## The mean nearest-neighbour distance and density of crystals of space group C2/m compared

Here we look at 12 crystals of space group C2/m. Their mean nearest-neighbour distance and density, given in the table, come from calculations with RPBE carried out in SIESTA.

```
crystal      mean nearest-neighbour distance (Å)  density (g/cm³)
AlGaO3                                     1.833              4.5
Pb2BiPS6                                   2.504              5.7
Ba3In2Sb4                                  3.189              5.3
In                                         3.264              6.5
Pb2BiSbS6                                  2.694              5.6
WMoSi4                                     2.624              7.9
BaPd2As2                                   2.773              7.3
Al5NiCu2Rh2                                2.496              6.1
Pb2BiAsS6                                  2.623              5.6
Al2Cu3                                     2.570              6.1
HfTi2N3                                    2.169              8.2
Pd3BiSbSe2                                 2.621              8.4
```

The density ranges from 4.5 g/cm³ for AlGaO3 up to 8.4 g/cm³ for Pd3BiSbSe2. In this set of crystals, knowing the mean nearest-neighbour distance tells us little about the density. A similar mean nearest-neighbour distance does not guarantee a similar density. For WMoSi4 and Pb2BiAsS6 the mean nearest-neighbour distance is 2.624 Å and 2.623 Å, but the density is 7.9 g/cm³ and 5.6 g/cm³. If we split the table, the 3 crystals that contain aluminium come to a mean density of 5.6 g/cm³, and the remaining ones to 6.7 g/cm³. We should expect the volumes from RPBE to be slightly too large and the densities correspondingly slightly too low. These results say nothing about whether each crystal can be made in practice, and a few of them exist so far only on paper.